For 15 crystals of space group Cm, we calculate the maximum zone-centre phonon frequency without LO shift, mean nearest-neighbour distance and formation energy with SevenNet-l3i5, running the calculations in SevenNet, and collect the results in the table below.

| crystal | max. phonon at Γ, no LO shift (cm⁻¹) | mean nearest-neighbour distance (Å) | formation energy (eV/atom) |
|---|---|---|---|
| Ga2SiGeO7 | 1007.67 | 1.728 | -1.99 |
| MgZn4CdO6 | 558.94 | 2.012 | -1.55 |
| LaScTi2O6 | 610.82 | 2.022 | -3.03 |
| Zn2HgO3 | 520.60 | 2.034 | -0.95 |
| CdSnO3 | 613.78 | 2.110 | -1.31 |
| CrW2MoN4 | 569.59 | 2.112 | -0.29 |
| ZrHfPb2O6 | 682.84 | 2.127 | -2.50 |
| In8SbN7 | 506.99 | 2.233 | 0.18 |
| Al7SbAs2P4 | 407.58 | 2.416 | -0.51 |
| RuTeS | 346.16 | 2.457 | -0.28 |
| Al2In3As3P2 | 404.40 | 2.478 | -0.36 |
| CoNiRu2 | 275.31 | 2.509 | 0.16 |
| Mg3HgTeS3 | 316.79 | 2.541 | -0.97 |
| ZrTa3Si8 | 418.56 | 2.550 | -0.47 |
| W2MoSi5Ge | 467.88 | 2.623 | -0.33 |

Between Ga2SiGeO7, at 1.728 Å, and W2MoSi5Ge, at 2.623 Å, lie the mean nearest-neighbour distances of all the other crystals. Sort the crystals by maximum zone-centre phonon frequency without LO shift, and their mean nearest-neighbour distances mostly run the other way. Compare ZrHfPb2O6 with MgZn4CdO6. The maximum zone-centre phonon frequency without LO shift is higher for ZrHfPb2O6, 682.84 cm⁻¹ against 558.94 cm⁻¹, and still the mean nearest-neighbour distance of ZrHfPb2O6 is larger: 2.127 Å against 2.012 Å.